# Mean nearest-neighbour distance and formation energy of crystals of space group P-4m2

Below are 13 crystals of space group P-4m2. Their mean nearest-neighbour distance and formation energy come from calculations with PBE in GPAW. The mean atomic mass is fixed by the formula. The calculations do not change it.

```
crystal       mean nearest-neighbour distance (Å)  mean atomic mass (u)  formation energy (eV/atom)
Li2CuS2                                      2.38                    28                       −0.81
ZnGeO2                                       2.07                    43                       −0.98
ScZnTlC2                                     2.30                    68                        0.67
GeSn2C                                       2.38                    81                        0.63
Zn2TeSe                                      2.55                    84                       −0.57
SiGeSn2                                      2.65                    85                        0.09
Cs2Sn2Br3Cl3                                 3.09                    85                       −1.41
Ga6BiSbAs4                                   2.56                    87                       −0.22
Ba3Sr3Ge2S2                                  3.07                    88                       −0.85
LiMg2In2Ir3                                  2.75                   108                       −0.30
LiHgSnSb2                                    2.95                   114                       −0.09
Pb2SeS                                       2.90                   131                       −0.37
Pb3C                                         2.57                   158                        0.82
```

Crystals with a larger mean nearest-neighbour distance mostly have a higher mean atomic mass as well. This is a trend, not a strict rule. Compare Cs2Sn2Br3Cl3 with Pb3C. The mean nearest-neighbour distance is larger for Cs2Sn2Br3Cl3 (3.09 Å) than for Pb3C (2.57 Å). But the mean atomic mass of Cs2Sn2Br3Cl3 (85 u) is lower than that of Pb3C (158 u). The largest mean nearest-neighbour distance belongs to Cs2Sn2Br3Cl3, with 3.09 Å. The smallest mean nearest-neighbour distance belongs to ZnGeO2, with 2.07 Å. A similar mean nearest-neighbour distance does not mean a similar mean atomic mass. Zn2TeSe and Pb3C have 2.55 Å and 2.57 Å for mean nearest-neighbour distance. For mean atomic mass they have 84 u and 158 u.